### Maximum shift of a host atom, defect formation energy and outward shift of the neighbours for a set of point defects in crystals that contain zirconium

We calculate the maximum shift of a host atom, defect formation energy and outward shift of the neighbours of 11 point defects in crystals that contain zirconium. We use PET-OMat-S and run the calculations in UPET. The table below shows the results.

| crystal | crystal structure | defect | max. shift of a host atom (Å) | defect formation energy (eV) | mean outward shift of neighbours (Å) |
|---|---|---|---|---|---|
| ZrPd3 | Cu3Au type | Pd vacancy, cell of 31 atoms | 0.038 | 2.37 | -0.026 |
| Zr4HfN5 | R-3m | Hf-on-Zr antisite (site 1 of 2), cell of 30 atoms | 0.042 | -0.04 | -0.041 |
| Zr2Hf3N5 | R-3m | N vacancy (site 1 of 3), cell of 29 atoms | 0.063 | 3.39 | 0.053 |
| Zr5S8 | R-3m | S vacancy (3-fold site), cell of 25 atoms | 0.069 | 0.67 | 0.068 |
| Zr2Ni | I4/mcm | Ni vacancy, cell of 23 atoms | 0.072 | 2.01 | 0.007 |
| ZrWS2 | Pmm2 | Zr-on-W antisite, cell of 32 atoms | 0.099 | -3.53 | 0.043 |
| ZrHf2TiN4 | R3m | Hf vacancy (site 1 of 2), cell of 31 atoms | 0.102 | 2.34 | 0.086 |
| Zr2Hf2N3 | R3m | Hf vacancy (3-fold site), cell of 27 atoms | 0.102 | 2.59 | 0.048 |
| Zr4HfC2N3 | R3m | Zr vacancy (site 2 of 4), cell of 29 atoms | 0.142 | 3.65 | 0.137 |
| ZrHf2TiO8 | P-42m | Hf vacancy, cell of 23 atoms | 0.288 | 16.19 | 0.203 |
| Zr6AlSiC4 | P-6m2 | Zr vacancy (site 2 of 3), cell of 35 atoms | 0.759 | 4.70 | 0.168 |

The defect formation energy ranges from -3.53 eV for the Zr-on-W antisite in ZrWS2 to 16.19 eV for the Hf vacancy in ZrHf2TiO8. The defect formation energy and the outward shift of the neighbours tend to rise together. A higher defect formation energy usually goes with a larger outward shift of the neighbours. An exception is the Pd vacancy in ZrPd3 against the S vacancy in Zr5S8. Its defect formation energy is higher (2.37 eV against 0.67 eV), yet its outward shift of the neighbours is smaller (-0.026 Å against 0.068 Å). A similar defect formation energy does not mean a similar outward shift of the neighbours. The Pd vacancy in ZrPd3 has 2.37 eV and the Hf vacancy in ZrHf2TiN4 has 2.34 eV, but the outward shift of the neighbours is -0.026 Å for the Pd vacancy in ZrPd3 and 0.086 Å for the Hf vacancy in ZrHf2TiN4.

Here the defects are neutral. We give their energies for atoms exchanged with the pure elements.